The band gaps listed here for 9 crystals that contain magnesium are calculated values. We obtained them with PBE in Quantum ESPRESSO. Unlike the other columns, the mean atomic mass does not come from the calculations but from the formula of each crystal.

| crystal | structure | mean atomic mass (u) | band gap (eV) |
|---|---|---|---|
| LaMgHg2 | Heusler | 141 | 0.0 |
| MgAg2SiO4 | P-3m1 | 42 | 0.0 |
| LiMg2Hg | Heusler | 64 | 0.0 |
| MgGeN2 | R3m | 31 | 0.2 |
| MgZn3O4 | R3m | 36 | 1.1 |
| MgZn3Se2S2 | P3m1 | 55 | 1.6 |
| Ba2Li2Mg2O5 | P-3m1 | 38 | 1.8 |
| Mg3ZnO4 | P-6m2 | 25 | 2.4 |
| MgZnMo2O8 | P2 | 34 | 2.4 |

Of the crystals in the table, 4 contain zinc. Their band gap averages 1.9 eV, while the other crystals average 0.4 eV. The band gap and the mean atomic mass mostly move in opposite directions: a larger band gap usually comes with a lower mean atomic mass. Ba2Li2Mg2O5 and MgGeN2 go against this tendency. Ba2Li2Mg2O5 has the larger band gap of the two (1.8 eV against 0.2 eV), yet its mean atomic mass (38 u) is higher than that of MgGeN2 (31 u).